Band gap, ionisation energy and electron affinity of films that contain oxygen

The table below lists the band gap, ionisation energy and electron affinity of 18 films that contain oxygen, as calculated with r2SCAN+rVV10 in the unnamed plane-wave code.

| crystal | crystal structure | film | band gap (eV) | ionisation energy (eV) | electron affinity (eV) |
|---|---|---|---|---|---|
| LuVO4(110) | I4_1/amd | 5.0 Å | 3.430 | 7.93 | 4.495 |
| CaSnO3(11-20) | R-3 | 11.0 Å | 2.894 | 6.57 | 3.679 |
| ZrGe2O6(11-20) | P-31m | 9.8 Å | 4.204 | 7.88 | 3.674 |
| In2O3(11-20) | R-3c | 5.5 Å | 1.286 | 6.75 | 5.469 |
| YVO4(101) | I4_1/a | 13.7 Å | 3.330 | 6.15 | 2.823 |
| AlInO3(10-10) | P6_3/mmc | 11.3 Å | 1.891 | 5.78 | 3.884 |
| Ba3Sc2O6(101) | I4/mmm | 4.0 Å | 3.105 | 4.35 | 1.246 |
| Ca2PbO4(010) | Pbam | 19.8 Å | 1.988 | 5.18 | 3.195 |
| SrTa2O6(10-11) | P-31m | 10.4 Å | 4.829 | 7.44 | 2.613 |
| TiO2(110) | rutile | 16.2 Å | 2.023 | 7.62 | 5.602 |
| MgZn3O4(11-20) | P3m1 | 6.6 Å | 2.201 | 6.01 | 3.810 |
| ZnMoO4(001) | P2/c | 4.9 Å | 3.670 | 8.14 | 4.472 |
| YPO4(110) | I4_1/amd | 12.2 Å | 5.442 | 7.67 | 2.225 |
| Sr2Ca2BiSbO(100) | I4mm | 9.5 Å | 0.176 | 2.75 | 2.573 |
| LaZnPO(100) | P4/nmm | 10.0 Å | 1.174 | 4.01 | 2.835 |
| BeO(101) | P4_2/mnm | 11.6 Å | 6.175 | 7.51 | 1.336 |
| CdO(001) | P4_2/mnm | 5.4 Å | 0.688 | 5.61 | 4.925 |
| Ba3Lu2O6(101) | I4/mmm | 4.2 Å | 2.905 | 4.23 | 1.325 |

As a rule, the crystals with the larger band gap are also those with the higher ionisation energy. An exception is found in Ba3Sc2O6(101) and In2O3(11-20): Ba3Sc2O6(101) has the larger band gap of the two (3.105 eV against 1.286 eV), yet its ionisation energy is lower than that of In2O3(11-20) (4.35 eV against 6.75 eV). In this set, the band gap is largest for BeO(101) and smallest for Sr2Ca2BiSbO(100), with values of 6.175 eV and 0.176 eV.